Below are 9 crystals that contain barium. Their band gaps come from LDA calculations run in GPAW. The crystal structures were relaxed beforehand with r2SCAN, a different method from the one used for these values. Mean atomic masses are given for comparison. They follow from the formula and are not an output of the calculations.

```
crystal	structure	mean atomic mass (u)	band gap (eV)
BaHfP2O8	P-3m1	42.15	4.4
Ba3SrNb2O9	P6_3/mmc	55.29	3.4
Ba3HfTi2O9	Pmm2	55.35	2.1
Ba2CoWO6	Fm-3m	61.34	0.0
BaSrHfSnO6	P4/mmm	61.81	1.8
Ba3Nb2PbO9	P6_3/mmc	63.27	2.6
BaAg5	P6/mmm	112.78	0.0
Ba3Ca	Cu3Au type	113.02	0.0
Ba4BiSb	I4mm	146.68	0.0
```

Averaged over the 6 crystals that contain oxygen, the band gap is 2.4 eV. Over the rest it is 0.0 eV. Sorting by band gap roughly sorts by mean atomic mass as well, but in the opposite direction. This does not hold for Ba3Nb2PbO9 against Ba2CoWO6. With 2.6 eV its band gap is larger than the 0.0 eV of Ba2CoWO6, but its mean atomic mass is higher: 63.27 u compared with 61.34 u. Not all of these crystals are necessarily possible to make. The calculations do not settle that, and some exist only on paper.